Calculations with PET-OMAD-S in UPET 0.3.1 provide the change in volume per atom and distance to the site's neighbours of the 14 point defects in crystals that contain germanium compiled below.

| crystal | crystal structure | defect | change in volume (%) | mean distance to neighbours (Å) |
|---|---|---|---|---|
| GeN2 | Pa-3 | 12.5% F | 3.97 | 2.084 |
| GeSiC2 | R3m | In-doped, cell of 28 atoms | 3.15 | 2.193 |
| Ge3C | P-3m1 | Sb-doped, cell of 32 atoms | 2.12 | 2.530 |
| Nb5Ge3B | P6_3/mcm | 8.33% Sb | 1.19 | 2.942 |
| WGe2 | I4/mmm | 11.1% Ta | 0.69 | 2.723 |
| Si5Ge5SnC | Pm | Al-doped, cell of 24 atoms | 0.56 | 2.385 |
| Ti2Si3Ge | C2 | 5.56% As | 0.43 | 2.709 |
| Si5Ge3Sn2 | R3m | 16.7% Sb | 0.21 | 2.581 |
| HfGeO4 | Cmmm | 6.25% F, −0.8% biaxial strain in the (010) plane | 0.19 | 2.088 |
| Si4GeC3 | Amm2 | As-doped, cell of 32 atoms | -0.04 | 2.236 |
| Si6GeC5 | Cm | N-doped, cell of 24 atoms | -0.14 | 1.982 |
| GeSn4Te4Se | Cm | Sb-doped, cell of 30 atoms | -0.27 | 3.089 |
| Ge11Sn5 | Pmm2 | Ga-doped, cell of 32 atoms | -1.62 | 2.465 |
| Si3Ge4Sn | Cm | 25% C | -14.59 | 2.110 |

The change in volume per atom shows no systematic dependence on the distance to the site's neighbours among these crystals. Averaged over the 5 crystals that contain tin, the change in volume per atom is -3.14 %. For the remaining crystals, the mean is 1.28 %. HfGeO4 with 6.25% F and Si3Ge4Sn with 25% C have nearly the same distance to the site's neighbours (2.088 Å and 2.110 Å), but their change in volume per atom differs clearly: 0.19 % against -14.59 %.